### Table of electron affinity, surface energy, mean nearest-neighbour distance and ionisation energy for films with (11-20) faces

This report covers 9 films with (11-20) faces. For each of them I calculated the electron affinity, surface energy, mean nearest-neighbour distance and ionisation energy with LDA in GPAW, and the table gives the values.

\begin{tabular}{lrrrrrr}
\hline
crystal & crystal structure & film & electron affinity (eV) & surface energy (J/m²) & mean nearest-neighbour distance (Å) & ionisation energy (eV) \\
\hline
TlBiTeSe(11-20) & R3m & 4.3 Å & 3.85 & 0.36 & 2.7899 & 4.9 \\
NaTiAsCl(11-20) & R3m & 7.0 Å & 3.34 & 0.39 & 2.5645 & 3.4 \\
NaNbSeS(11-20) & P-6m2 & 6.8 Å & 3.62 & 1.41 & 2.5076 & 3.7 \\
Ga2GeTe(11-20) & R3m & 8.3 Å & 4.34 & 0.60 & 2.4867 & 4.8 \\
Sr2CaF6(11-20) & P-3m1 & 3.9 Å & 1.39 & 0.64 & 2.2696 & 7.4 \\
NaLaO2(11-20) & R-3m & 7.2 Å & 1.51 & 1.15 & 2.2482 & 4.0 \\
Si2Ge5C(11-20) & P3m1 & 7.5 Å & 4.63 & 0.98 & 2.1895 & 4.8 \\
SrHfN2(11-20) & R-3m & 6.6 Å & 2.04 & 1.70 & 2.1571 & 3.0 \\
Si2GeSnC2(11-20) & P3m1 & 5.2 Å & 4.68 & 1.21 & 1.9526 & 4.7 \\
\hline
\end{tabular}

- I see a general tendency for a higher surface energy to go with a smaller mean nearest-neighbour distance.
- The trend fails for NaNbSeS(11-20) and Si2Ge5C(11-20). NaNbSeS(11-20) leads in surface energy, 1.41 J/m² to 0.98 J/m², and yet its mean nearest-neighbour distance of 2.5076 Å is larger than the 2.1895 Å of Si2Ge5C(11-20).
- Of the crystals in the table, SrHfN2(11-20) has the highest surface energy (1.70 J/m²) and TlBiTeSe(11-20) the lowest surface energy (0.36 J/m²).